This table gives density and mean nearest-neighbour distance for 17 crystals that contain strontium. They were computed in SevenNet 0.13.0 at the SevenNet-0 level. The mean atomic mass is taken from the formula rather than from the calculations.

| crystal | density (g/cm³) | mean nearest-neighbour distance (Å) | mean atomic mass (u) |
|---|---|---|---|
| Sr3Sc2HfO9 (P-3m1) | 5.273 | 2.230 | 45.0 |
| SrZn2Sb2 (P-3m1) | 5.473 | 2.862 | 92.4 |
| BaSrIn2O5 (Cc) | 5.825 | 2.218 | 59.4 |
| SrCaIr3O8 (R3m) | 7.654 | 2.085 | 64.0 |
| Sr5Sb3O12 (P-1) | 5.606 | 2.142 | 49.8 |
| Sr3InO (Pm-3m) | 4.615 | 2.822 | 78.7 |
| SrCaPBr (P4/mmm) | 3.432 | 2.971 | 59.6 |
| Sr2ZrNbO6 (C2/m) | 5.414 | 2.163 | 45.5 |
| BaSrScNbO6 (R3) | 5.428 | 2.172 | 45.9 |
| Ba2SrSn3O9 (P4/mmm) | 6.619 | 2.246 | 57.5 |
| CsSrBr3 (Pnma) | 3.610 | 3.187 | 92.0 |
| BaSrZrNbO6 (P4mm) | 5.752 | 2.238 | 50.5 |
| BaSrHfTiO6 (Pmm2) | 6.601 | 2.132 | 54.7 |
| SrCaZr2O6 (P4/mmm) | 4.616 | 2.258 | 40.6 |
| NaSrHfNbO6 (F-43m) | 5.849 | 2.190 | 47.8 |
| Sr2ZrSnO6 (I4/m) | 5.675 | 2.197 | 48.1 |
| Sr3MgHF7 (Amm2) | 3.855 | 2.292 | 35.1 |

Of all entries, SrCaIr3O8 has the highest density (7.654 g/cm³) and SrCaPBr the lowest (3.432 g/cm³). Crystals with a larger mean nearest-neighbour distance mostly have a lower density. The tendency does not hold for Ba2SrSn3O9 and Sr2ZrNbO6. Although the mean nearest-neighbour distance of Ba2SrSn3O9, 2.246 Å, is larger than that of Sr2ZrNbO6, 2.163 Å, its density of 6.619 g/cm³ is higher than the 5.414 g/cm³ of Sr2ZrNbO6.